For 15 crystals of space group P3m1 that contain arsenic, the estimated Vickers hardness, lattice parameter a and Poisson's ratio were computed with PET-OMAD-S using UPET 0.3.1, and the results are collected in the following table.

| crystal | estimated Vickers hardness (GPa) | a (Å) | Poisson's ratio |
|---|---|---|---|
| AlIn5Sb4As2 | 3.16 | 4.46 | 0.3032 |
| GaInSbAs | 3.22 | 4.28 | 0.3070 |
| In3As2P | 4.04 | 4.25 | 0.2936 |
| Al3Sb2As | 4.44 | 4.24 | 0.2735 |
| GaIn2As3 | 4.14 | 4.21 | 0.2873 |
| Ga2InAs3 | 4.61 | 4.11 | 0.2798 |
| Al2InAs2P | 5.06 | 4.06 | 0.2815 |
| Al3SbAsP | 4.94 | 4.06 | 0.2802 |
| Ga6Sb2AsP3 | 5.25 | 4.02 | 0.2695 |
| Al6As5P | 5.61 | 3.99 | 0.2741 |
| Al3As2P | 5.65 | 3.97 | 0.2788 |
| Ga3As2P | 5.82 | 3.94 | 0.2628 |
| Al3AsP2 | 6.02 | 3.92 | 0.2818 |
| Al2Ga4As3P3 | 5.94 | 3.92 | 0.2668 |
| Ga2BSbAs2 | 6.59 | 3.89 | 0.2522 |

When the crystals are compared in pairs, the one with the higher estimated Vickers hardness usually has the lower Poisson's ratio. This does not hold for Al3AsP2 compared with Al3Sb2As. With a higher estimated Vickers hardness, 6.02 GPa versus 4.44 GPa, Al3AsP2 nonetheless has a higher Poisson's ratio, 0.2818 versus 0.2735. The lowest Poisson's ratio was calculated for Ga2BSbAs2, 0.2522, whereas GaInSbAs reaches the highest Poisson's ratio in the set, 0.3070.